For 6 crystals of space group Pmma, the formation energy, lattice parameter a, density and lattice parameter b were computed at the LDA level with GPAW. The table gives the results.

```
crystal	formation energy (eV/atom)	a (Å)	density (g/cm³)	b (Å)
TaPt	-0.647	4.58	20.01	2.756
NbPt	-0.669	4.55	15.38	2.753
PtW	-0.280	4.44	21.34	2.715
VPt	-0.569	4.32	15.15	2.648
SiGe	0.014	3.90	3.99	3.905
HfTaSi4	-0.492	3.60	8.70	3.570
```

The density and the lattice parameter a tend to move together. Where the density is higher, the lattice parameter a is mostly larger too. An exception appears between PtW (density 21.34 g/cm³, lattice parameter a 4.44 Å) and TaPt (density 20.01 g/cm³, lattice parameter a 4.58 Å). The density is higher for PtW, but its lattice parameter a is smaller. The series VPt 4.32 Å, NbPt 4.55 Å, TaPt 4.58 Å replaces one element by the next heavier one in its group. The lattice parameter a grows each time. Of all entries, TaPt has the largest lattice parameter a, 4.58 Å, and HfTaSi4 the smallest, 3.60 Å.